## Computed band gaps for crystals of space group C2/m

The entries in the table are the band gaps of 8 crystals of space group C2/m, computed with r2SCAN in the unnamed code. The column with the mean atomic mass is taken from the formula of each crystal rather than computed.

| crystal | mean atomic mass (u) | band gap (eV) |
|---|---|---|
| La2YCu3O6 | 54.4 | 2.80 |
| Sr3Nb2S7 | 56.1 | 0.00 |
| Ce3SnO8 | 55.6 | 2.00 |
| W2S5O | 68.0 | 0.00 |
| TaCu5 | 83.1 | 0.00 |
| AlGa2Cu3S6 | 45.8 | 1.04 |
| CsAg3S2 | 86.8 | 0.75 |
| TiTa2CrW2 | 138.2 | 0.00 |

On the whole, the mean atomic mass is lower where the band gap is larger. CsAg3S2 and Sr3Nb2S7 show that the rule can fail. The band gap is larger for CsAg3S2 (0.75 eV) than for Sr3Nb2S7 (0.00 eV), whereas the mean atomic mass is higher for CsAg3S2 (86.8 u) than for Sr3Nb2S7 (56.1 u). Among the entries, 3 crystals contain oxygen. Their band gap averages 1.60 eV, while the others average 0.36 eV.